**Films that contain zinc, calculated surface energy and mean nearest-neighbour distance**

Calculations with PET-MAD-S 1.6 in UPET 0.3.1 gave the surface energy and mean nearest-neighbour distance of 8 films that contain zinc, which are listed here.

| crystal | crystal structure | film | surface energy (J/m²) | mean nearest-neighbour distance (Å) |
|---|---|---|---|---|
| MgZnTe2(11-20) | P3m1 | 6.6 Å | 0.337 | 2.639 |
| ZnHg2Te2Se(100) | Imm2 | 6.6 Å | 0.252 | 2.628 |
| ZnHgTeSe(11-20) | P3m1 | 10.8 Å | 0.243 | 2.524 |
| Zn4TeSe2S(11-20) | P3m1 | 4.1 Å | 0.292 | 2.357 |
| ZnS(11-20) | R3m | 3.8 Å | 0.442 | 2.247 |
| CaZnF4(001) | I4_1/a | 8.2 Å | 0.619 | 1.974 |
| ZnGeO3(11-20) | R-3 | 5.0 Å | 1.248 | 1.849 |
| Zn2GaPN4(100) | I-4 | 8.9 Å | 2.885 | 1.759 |

- The surface energy ranges from 0.243 J/m² for ZnHgTeSe(11-20) to 2.885 J/m² for Zn2GaPN4(100).
- Across the table, the mean nearest-neighbour distance generally falls as the surface energy rises.
- MgZnTe2(11-20) and ZnHgTeSe(11-20) run against this tendency: MgZnTe2(11-20) has the higher surface energy (0.337 J/m² against 0.243 J/m²), yet its mean nearest-neighbour distance is larger (2.639 Å against 2.524 Å).
- The mean surface energy is 0.281 J/m² among the 4 crystals that contain tellurium and 1.298 J/m² among the others.